# Point defects in crystals that contain gallium, with computed defect formation energy, outward shift of the neighbours, maximum shift of a host atom and maximum gap near the Fermi level

Calculations with r2SCAN in GPAW 26.7.0 were carried out for 6 point defects in crystals that contain gallium, and the resulting defect formation energy, outward shift of the neighbours, maximum shift of a host atom and maximum gap near the Fermi level are tabulated below.

| crystal | crystal structure | defect | defect formation energy (eV) | mean outward shift of neighbours (Å) | max. shift of a host atom (Å) | max. gap near the Fermi level (eV) |
|---|---|---|---|---|---|---|
| Ga2Te5 | I4/m | Te vacancy (3-fold site), cell of 27 atoms | 2.239 | -0.3 | 0.42 | 0.9 |
| AlGa2As3 | Imm2 | Al-on-Ga antisite, cell of 30 atoms | -0.352 | 0.0 | 0.00 | 1.6 |
| Ga7Te10 | R32 | Te vacancy (site 1 of 5), cell of 33 atoms | 2.295 | -0.4 | 0.40 | 0.5 |
| AlGa2In2As5 | Cm | As vacancy (next to 3 Ga and 1 In), cell of 29 atoms | 3.296 | -0.2 | 0.98 | 0.4 |
| Al2GaSbAs2 | P3m1 | Ga-on-Al antisite (next to 1 As and 3 Sb), cell of 24 atoms | 0.112 | 0.0 | 0.02 | 0.4 |
| Al3GaSbAs3 | R3m | As-on-Ga antisite, cell of 32 atoms | 1.926 | 0.1 | 0.19 | 0.5 |

A tendency can be seen in the table: where the defect formation energy is higher, the maximum shift of a host atom is usually larger too. If the Te vacancy in Ga7Te10 is compared with the Te vacancy in Ga2Te5, the tendency is seen to be reversed. The defect formation energy of the Te vacancy in Ga7Te10 (2.295 eV) is higher than that of the Te vacancy in Ga2Te5 (2.239 eV), whereas its maximum shift of a host atom (0.40 Å) is smaller than that of the Te vacancy in Ga2Te5 (0.42 Å). The maximum shift of a host atom ranges from 0.00 Å for the Al-on-Ga antisite in AlGa2As3 to 0.98 Å for the As vacancy in AlGa2In2As5. All defects are taken as neutral. Their energies refer to atoms exchanged with the pure elements.